# Crystals of two elements: phonon-limited electron mobility at 300 K and Poisson's ratio

Calculated values of the phonon-limited electron mobility at 300 K and Poisson's ratio for 13 crystals of two elements are collected in the table. The calculations used r2SCAN in VASP. For the mobility, the bands were fitted to HSE06 in VASP, and the electron–phonon couplings come from a GGA in Quantum ESPRESSO.

| crystal | structure | electron mobility at 300 K (cm²/(V s)) | Poisson's ratio |
|---|---|---|---|
| AlAs | P4_2/mnm | 642.6 | 0.3502 |
| MgO | P4_2/mnm | 291.2 | 0.3465 |
| MgTe | wurtzite | 425.1 | 0.3408 |
| MgTe | zinc blende | 435.8 | 0.3382 |
| InN | wurtzite | 6133.6 | 0.3199 |
| GaN | P4_2/mnm | 1558.7 | 0.2926 |
| GaN | zinc blende | 2088.6 | 0.2599 |
| AlSb | zinc blende | 362.5 | 0.2576 |
| BeO | P4_2/mnm | 429.3 | 0.2286 |
| GaN | rock salt | 891.1 | 0.2249 |
| GeS2 | I-42d | 15.9 | 0.2237 |
| BeS | zinc blende | 508.4 | 0.2097 |
| Si3P4 | P-43m | 300.9 | 0.1879 |

The Poisson's ratio and the phonon-limited electron mobility at 300 K show no clear relation in this table. At the top of the range of phonon-limited electron mobility at 300 K is InN with 6133.6 cm²/(V s). At the bottom is GeS2 with 15.9 cm²/(V s). Grouping the crystals helps here: the 4 that contain nitrogen have a mean phonon-limited electron mobility at 300 K of 2668.0 cm²/(V s), the rest a mean of 379.1 cm²/(V s).